# Table of point defects in crystals that contain cobalt with maximum atomic spin moment and density of states near the Fermi level

What follows is a table of 10 point defects in crystals that contain cobalt. The maximum atomic spin moment and density of states near the Fermi level in it were calculated at the r2SCAN level with Quantum ESPRESSO. The crystal structures were relaxed beforehand with PBEsol, not with the method used for these values.

| crystal | crystal structure | defect | max. spin moment of an atom (μB) | DOS within 0.4 eV of the Fermi level (states/eV per atom) |
|---|---|---|---|---|
| Co2Pd | P-6m2 | 25% Au | 2.19 | 0.80 |
| FeCo5 | P-6m2 | 20% Al | 2.99 | 0.81 |
| Fe6CoPt | P4/mmm | 16.7% Mn | 3.52 | 0.54 |
| CoNiPt | P3m1 | 25% Cu | 2.13 | 0.89 |
| TaCo3 | Cu3Au type | Mn-doped, cell of 32 atoms | 3.03 | 0.68 |
| Co3Ir | P-6m2 | 25% Mn | 3.33 | 0.82 |
| NbAl2Co | P4/mmm | 25% Hf | 1.78 | 0.55 |
| MnCo6Pt | P4/mmm | 16.7% Zn | 3.49 | 0.70 |
| CoNiPd | P3m1 | 25% Mn | 3.79 | 0.88 |
| FeCoNiPd | Pmmm | 25% Cu | 3.34 | 0.49 |

Of all the entries, NbAl2Co with 25% Hf has the smallest maximum atomic spin moment (1.78 μB), while CoNiPd with 25% Mn has the largest (3.79 μB). Maximum atomic spin moment and density of states near the Fermi level don't seem to be connected in any obvious way here. Compare Co3Ir with 25% Mn and FeCoNiPd with 25% Cu. Their maximum atomic spin moment is almost equal, 3.33 μB and 3.34 μB, while the density of states near the Fermi level is 0.82 states/eV per atom for Co3Ir with 25% Mn and 0.49 states/eV per atom for FeCoNiPd with 25% Cu.